Films that contain tantalum: calculated surface energy and mean nearest-neighbour distance

All entries in the table below, the surface energy and mean nearest-neighbour distance of 14 films that contain tantalum, are results of calculations with EAM performed in LAMMPS 22 Jul 2025.

| crystal | crystal structure | film | surface energy (J/m²) | mean nearest-neighbour distance (Å) |
|---|---|---|---|---|
| Ta8Au(110) | I4/mmm | 13.6 Å | 2.132 | 2.83 |
| TiTa(110) | CsCl type | 6.9 Å | 1.699 | 2.81 |
| Ti2TaMo3(010) | Cmmm | 9.2 Å | 1.884 | 2.75 |
| Ti2TaW3(11-20) | P3m1 | 6.7 Å | 1.985 | 2.74 |
| Ta3WMo2(010) | Amm2 | 6.4 Å | 2.521 | 2.74 |
| TiTaMo2(010) | Imm2 | 4.4 Å | 1.930 | 2.73 |
| TaW6(001) | C2/m | 21.1 Å | 3.017 | 2.73 |
| Ta2WMo2(100) | C2/m | 13.1 Å | 2.375 | 2.73 |
| Ta2W2Mo(110) | I4mm | 4.6 Å | 2.193 | 2.72 |
| TaW3(110) | Fm-3m | 4.5 Å | 2.402 | 2.72 |
| TaWMo2(110) | Heusler | 4.5 Å | 2.274 | 2.69 |
| TaPt3(100) | Pmmn | 9.1 Å | 1.814 | 2.68 |
| TaPd3(100) | I4/mmm | 3.9 Å | 1.685 | 2.68 |
| TaCo2(10-10) | P6_3/mmc | 8.1 Å | 2.349 | 2.47 |

The mean nearest-neighbour distance does not follow the surface energy in any recognisable way across this set.